Calculated elastic constant C12, transverse speed of sound and Poisson's ratio of crystals of space group P3m1

Values of elastic constant C12, transverse speed of sound and Poisson's ratio were computed with PET-OMat-S in UPET for 8 crystals of space group P3m1. They are listed below.

| crystal | C12 (GPa) | transverse speed of sound (km/s) | Poisson's ratio |
|---|---|---|---|
| Ti2NbCN2 | 160.08 | 4.93 | 0.26 |
| Mg2Cu4Te3S3 | 49.54 | 1.48 | 0.41 |
| HgCdSe2 | 35.62 | 1.52 | 0.34 |
| TiCo8Mo3 | 116.82 | 3.26 | 0.28 |
| CoAuSn2 | 69.31 | 1.76 | 0.34 |
| Mg3Zn2CdTe6 | 28.83 | 1.79 | 0.33 |
| In3NiCu | 60.87 | 1.97 | 0.32 |
| MgCd3Te2Se2 | 31.64 | 1.67 | 0.34 |

For most crystals in the table, a higher Poisson's ratio corresponds to a lower transverse speed of sound. The highest transverse speed of sound in the table is that of Ti2NbCN2, 4.93 km/s, and the lowest is that of Mg2Cu4Te3S3, 1.48 km/s.